Films that contain gallium: calculated ionisation energy and band gap

Using the unnamed code with r2SCAN+D4, ionisation energy and band gap were calculated for 9 films that contain gallium. The table gives the results.

| crystal | crystal structure | film | ionisation energy (eV) | band gap (eV) |
|---|---|---|---|---|
| GaSb(110) | zinc blende | 11.0 Å | 4.7 | 0.7 |
| Ga4CdBi4S(010) | R3m | 8.9 Å | 4.5 | 0.7 |
| GaCuO2(11-20) | R-3m | 7.4 Å | 4.7 | 0.9 |
| Ga5In10Sb4As11(11-20) | – | 11 Å, Sb at the surface | 5.0 | 1.0 |
| GaIn2As3(11-20) | – | 11 Å, As at the surface | 5.2 | 1.1 |
| AlGaAsP(010) | Cm | 11.8 Å | 5.6 | 1.4 |
| GaAlAs2(11-20) | P3m1 | 16.0 Å | 5.4 | 1.5 |
| AgGaS2(110) | I-42d | 8.2 Å | 6.2 | 2.2 |
| Ga2O3(11-20) | R-3 | 5.1 Å | 7.5 | 2.9 |

The ionisation energy mostly follows the band gap: the larger the one, the higher the other, with some exceptions. GaAlAs2(11-20) and AlGaAsP(010) go against this: GaAlAs2(11-20) has the larger band gap (1.5 eV against 1.4 eV), yet its ionisation energy is lower, 5.4 eV against 5.6 eV.